## Mean nearest-neighbour distance and density across crystals of four elements

Here is a table of 17 crystals of four elements with their mean nearest-neighbour distance and density, all calculated with SevenNet-l3i5 in SevenNet.

| crystal | structure | mean nearest-neighbour distance (Å) | density (g/cm³) |
|---|---|---|---|
| Al3WMo2O12 | C2/m | 1.9108 | 5.738 |
| Mg2TiSnO6 | P4mm | 1.9357 | 3.802 |
| CaMgMnO4 | I4mm | 1.9448 | 3.828 |
| Ag2AuAsO4 | I-42m | 2.0071 | 7.449 |
| LaAlAu2O4 | C2/m | 2.0291 | 8.494 |
| ScAlGaN3 | I4mm | 2.0314 | 5.070 |
| NaLaVO4 | I4mm | 2.0649 | 5.000 |
| Sr3TiNb2O9 | P-3m1 | 2.1776 | 5.364 |
| ZrTaCN | P4/mmm | 2.2630 | 10.529 |
| LiSbSO | R3m | 2.3996 | 4.452 |
| Cu2ZnSnSe4 | I-42m | 2.4635 | 5.446 |
| V2Fe2BiAs | P-4m2 | 2.4653 | 8.709 |
| TiTaAl4Ni2 | Pmm2 | 2.5453 | 6.599 |
| Pb2ClOF | Cmme | 2.5509 | 7.286 |
| TaPb2SbS6 | C2/m | 2.5694 | 6.034 |
| LaMnRuSi2 | I-4m2 | 2.5710 | 6.617 |
| Al3Ga2InSb6 | Cm | 2.7049 | 4.747 |

At the top end of the density column sits ZrTaCN with 10.529 g/cm³. At the bottom end sits Mg2TiSnO6 with 3.802 g/cm³. Comparing the mean nearest-neighbour distance with the density across the table, no obvious trend shows up. With mean nearest-neighbour distances of 2.0291 Å and 2.0314 Å, LaAlAu2O4 and ScAlGaN3 are very close in mean nearest-neighbour distance. Their densities, 8.494 g/cm³ and 5.070 g/cm³, are not. These calculations do not show which of the crystals can be made in practice, and some are known only on paper.